Here are 14 crystals of space group I-4m2 with their density of states near the Fermi level, density and mean nearest-neighbour distance. The values come from r2SCAN calculations run in VASP 6.6.1.

```
crystal	DOS within 0.2 eV of the Fermi level (states/eV per atom)	density (g/cm³)	mean nearest-neighbour distance (Å)
Si5C	0.03	2.563	2.167
MgAl2Ga	0.33	3.563	2.897
Si3GeC2	0.19	3.793	1.999
AlSb2As3	0.29	4.825	2.613
GaSb2As2P	0.28	4.975	2.596
AlIn2Sb2N	0.18	5.538	2.468
In2BSbAs2	0.17	5.672	2.471
GaSb	0.35	6.792	2.843
BaCuRuAs2	0.66	7.023	2.635
TiWO4	0.30	7.433	1.957
HfTiCN	0.29	9.503	2.204
CoNi2Pt3Si3	0.68	10.836	2.395
HfMoCN	0.45	11.126	2.159
ZrHfW2N4	0.50	13.173	2.192
```

There is a rough trend. A higher density usually comes with a higher density of states near the Fermi level. This does not hold for In2BSbAs2 and MgAl2Ga, though: the density of In2BSbAs2 is higher (5.672 g/cm³ compared with 3.563 g/cm³), yet its density of states near the Fermi level is lower than that of MgAl2Ga (0.17 states/eV per atom compared with 0.33 states/eV per atom).

Not all of these crystals are necessarily makeable, and these calculations can't settle that. Some exist only on paper.